Net spin moment per atom and density of states near the Fermi level of crystals that contain iron: calculated values

The table lists the net spin moment per atom and density of states near the Fermi level of 7 crystals that contain iron. I calculated all values with rev-vdW-DF2 in VASP. The crystal structures used here had been relaxed beforehand with PBEsol.

```
crystal             net moment per atom (μB)  DOS within 0.2 eV of the Fermi level (states/eV per atom)
La2AlFeO6 (P4/mmm)                       0.2                                                        0.3
FeB (Pnma)                               0.6                                                        0.8
Fe2AsBr (P-6m2)                          0.9                                                        0.9
FeCo2 (P-6m2)                            1.4                                                        1.6
Fe3Sn (Fm-3m)                            1.5                                                        0.9
FeCoNi (P3m1)                            1.5                                                        1.3
FeCo3 (P4/mmm)                           1.8                                                        1.1
```

In this set, FeCo3 has the largest net spin moment per atom and La2AlFeO6 the smallest net spin moment per atom, with values of 1.8 μB and 0.2 μB. The net spin moment per atom and the density of states near the Fermi level tend to move together in this set: crystals with a larger net spin moment per atom usually have a higher density of states near the Fermi level. FeCo3 does not follow this: its net spin moment per atom is larger than that of FeCo2 (1.8 μB against 1.4 μB), yet its density of states near the Fermi level is lower (1.1 states/eV per atom against 1.6 states/eV per atom). The mean net spin moment per atom is 1.6 μB for the 3 crystals that contain cobalt and 0.8 μB for all other crystals in the table.